For 14 crystals of space group C2/m that contain nitrogen, the effective electron mass and electronic permittivity below were calculated with PBEsol in VASP 6.6.1.

| crystal | electron mass (mₑ) | electronic relative permittivity |
|---|---|---|
| YAlInN3 | 0.2 | 8.31 |
| YAl2GaN4 | 0.4 | 7.68 |
| Ca2CdC3N6 | 0.9 | 3.79 |
| Sc2C3N6 | 0.8 | 5.90 |
| Ca2MgC3N6 | 0.6 | 3.45 |
| Sc2GaIn3N6 | 0.2 | 9.54 |
| ScAl2In3N6 | 0.2 | 8.07 |
| NaN3 | 1.1 | 2.37 |
| GaAlN2 | 0.3 | 6.42 |
| Mg2CdC3N6 | 1.0 | 3.82 |
| Cd2HgC3N6 | 0.8 | 5.29 |
| KNa2N9 | 1.2 | 2.34 |
| ScAlInN3 | 0.2 | 8.15 |
| ScGa2In3N6 | 0.1 | 9.73 |

At 1.2 mₑ, the effective electron mass of KNa2N9 is the largest. At 0.1 mₑ, that of ScGa2In3N6 is the smallest. Where the effective electron mass is larger, the electronic permittivity tends to be lower. Mg2CdC3N6 and Ca2MgC3N6 go against it. Although the effective electron mass of Mg2CdC3N6 (1.0 mₑ) is larger than that of Ca2MgC3N6 (0.6 mₑ), its electronic permittivity (3.82) is higher than the 3.45 of Ca2MgC3N6. Split the table: 5 crystals contain indium, with a mean effective electron mass of 0.2 mₑ. The others average 0.8 mₑ.